Table of surface energy, ionisation energy, minimum direct gap and electron affinity for films with (11-20) faces

Below are surface energy, ionisation energy, minimum direct gap and electron affinity of 8 films with (11-20) faces. We calculated them with GPAW at the PBEsol level.

```
crystal,crystal structure,film,surface energy (J/m²),ionisation energy (eV),minimum direct gap (eV),electron affinity (eV)
K2BrCl(11-20),R-3m,9.0 Å,0.25,5.692,4.11,1.6
KBiS2(11-20),R-3m,8.2 Å,0.36,4.450,2.03,2.4
LuZnCuAs2(11-20),P3m1,8.1 Å,0.92,4.140,0.65,3.6
ZrSiC2(11-20),P6_3mc,5.0 Å,1.78,3.846,0.16,3.7
Mg3P2(11-20),P-3m1,6.2 Å,0.99,4.662,0.67,4.0
AgHF2(11-20),R-3m,9.2 Å,0.19,5.807,1.70,4.1
Ge2TeS(11-20),R3m,10.0 Å,0.35,4.696,0.60,4.2
CdSnP2(11-20),R3m,8.3 Å,0.56,5.143,0.60,4.6
```

ZrSiC2(11-20) has the highest surface energy here (1.78 J/m²). AgHF2(11-20) has the lowest (0.19 J/m²). On the whole, the surface energy is lower in crystals whose ionisation energy is higher. Mg3P2(11-20) and KBiS2(11-20) go against this tendency. Mg3P2(11-20) has the higher ionisation energy (4.662 eV against 4.450 eV), but its surface energy is higher (0.99 J/m² against 0.36 J/m²).